Crystals of space group P1: refractive index and Young's modulus

Using the unnamed code and PBEsol, we calculated the refractive index and Young's modulus of 11 crystals of space group P1, and the table that follows lists them for each crystal.

| crystal | long-wavelength refractive index | Young's modulus (GPa) |
|---|---|---|
| Na2H6SeSO10 | 1.53 | 31 |
| Si3GeN4O2 | 1.89 | 200 |
| ScGaSiGeO7 | 1.93 | 164 |
| KNaLi6Pb2O8 | 1.99 | 80 |
| CsK3Tl4O4 | 2.27 | 30 |
| Cs3KTl4O4 | 2.28 | 28 |
| Ti3GeN4O2 | 2.35 | 83 |
| MgGa2TeSe3 | 2.74 | 45 |
| AlAgSiTeSe3 | 2.89 | 50 |
| ZnBe2Cd3Te6 | 2.92 | 55 |
| AlAgSiTe3Se | 3.15 | 48 |

Of all the crystals here, Si3GeN4O2 has the highest Young's modulus (200 GPa), while Cs3KTl4O4 has the lowest (28 GPa). If you compare the refractive index with the Young's modulus, you will not find a consistent pattern in this table. A mean Young's modulus of 149 GPa is found for the 3 crystals that contain germanium, against 46 GPa for all the others.